The table below lists the bulk modulus, Young's modulus and mean nearest-neighbour distance of 11 crystals of space group Pm, calculated with SevenNet-l3i5 in SevenNet 0.13.0. The column with the mean atomic mass needs no calculation, since the formula fixes it.

```
crystal      bulk modulus (GPa)  Young's modulus (GPa)  mean atomic mass (u)  mean nearest-neighbour distance (Å)
Zn2Cd2Se3S                 51.4                  44.91                    78                                 2.48
Cu4BiAs3S4                 55.5                  45.22                    68                                 2.32
Ta3Al3N8                  107.0                 110.33                    53                                 1.91
Nb3Al3N8                  117.2                 112.64                    34                                 1.91
Zr2HfTi3H6                124.9                  62.29                    43                                 1.91
Hf2Ti2Si3Ge               135.8                 177.37                    76                                 2.55
Ni7PdSiGe7                141.0                 105.61                    66                                 2.37
BaCaHf2O6                 143.3                 103.60                    63                                 2.18
NiPd2PtSi4                151.1                 101.51                    72                                 2.40
YSc4AlIn2N8               164.8                 227.28                    40                                 2.22
TiCo3Ru3Mo                240.4                 151.56                    78                                 2.55
```

As a rule, the mean atomic mass tends to be higher where the mean nearest-neighbour distance is larger. Against the tendency, the mean atomic mass of YSc4AlIn2N8 is lower than that of Ta3Al3N8 (40 u against 53 u), even though YSc4AlIn2N8 has the larger mean nearest-neighbour distance (2.22 Å against 1.91 Å).